### Effective hole mass and band gap for a set of crystals that contain sulfur

I calculated the effective hole mass and band gap of 13 crystals that contain sulfur with PBEsol, using CP2K, and collected the results in the table below. The structures used here had already been relaxed with r2SCAN. The mean atomic mass is not a result of the calculations. It follows directly from each formula.

```
crystal,structure,mean atomic mass (u),hole mass (mₑ),band gap (eV)
ZnCd3SeS3,Pm,72.2,0.3,0.97
Hf2SN2,P-3m1,83.4,0.4,0.83
MgNb2S4,Pnnm,48.3,0.6,0.46
LaScB2S6,R-3,39.8,0.7,1.81
Ag2SO4,Fddd,44.5,1.2,1.06
NaAgH2S2,Pm,32.8,0.8,1.51
NaCuH2S2,Pm,25.4,0.6,1.43
Mg3HgS4,P3m1,50.2,0.4,1.20
ZrPtSn2S8,C2/m,65.0,0.9,0.56
LuScAl2S6,P2_1/c,46.6,0.6,0.84
Zr3Hf3SN6O2,Cm,63.8,0.7,1.26
Zr3Hf3S2N6O,Cm,64.9,0.6,1.20
LuScB2S6,R-3,43.4,0.6,1.53
```

The band gap ranges from 0.46 eV for MgNb2S4 up to 1.81 eV for LaScB2S6. I see a tendency for crystals with a higher mean atomic mass to have a smaller band gap, with some exceptions. ZnCd3SeS3 has a higher mean atomic mass than MgNb2S4 (72.2 u against 48.3 u), yet its band gap is larger (0.97 eV against 0.46 eV).

Measured band gaps are usually larger than those calculated with PBEsol.